Below are mean nearest-neighbour distance, density, basal-plane product of resistivity and mean free path and basal-plane Drude plasma energy for 6 elemental crystals, as obtained from calculations with r2SCAN in the unnamed plane-wave code.

| crystal | structure | mean nearest-neighbour distance (Å) | density (g/cm³) | basal-plane product of resistivity and mean free path (×10⁻¹⁶ Ω m²) | basal-plane Drude plasma energy (eV) |
|---|---|---|---|---|---|
| In | hcp | 3.29 | 7.18 | 7.934 | 9.811 |
| In | R-3m | 3.33 | 7.25 | 7.918 | 9.686 |
| In | I4/mmm | 3.21 | 7.26 | 7.545 | 10.568 |
| Ir | P4_2/mnm | 2.65 | 22.12 | 6.366 | 6.069 |
| Al | hcp | 2.82 | 2.80 | 5.135 | 12.465 |
| Ir | hcp | 2.72 | 22.37 | 4.912 | 8.742 |

Where the mean nearest-neighbour distance is larger, the basal-plane product of resistivity and mean free path is usually larger too. In (R-3m) and In (hcp) do not follow this tendency. In (R-3m) has the larger mean nearest-neighbour distance (3.33 Å against 3.29 Å), but its basal-plane product of resistivity and mean free path is smaller (7.918 ×10⁻¹⁶ Ω m² against 7.934 ×10⁻¹⁶ Ω m²). Mean basal-plane product of resistivity and mean free path: 7.799 ×10⁻¹⁶ Ω m² for the 3 crystals that contain indium, 5.471 ×10⁻¹⁶ Ω m² for the remaining ones.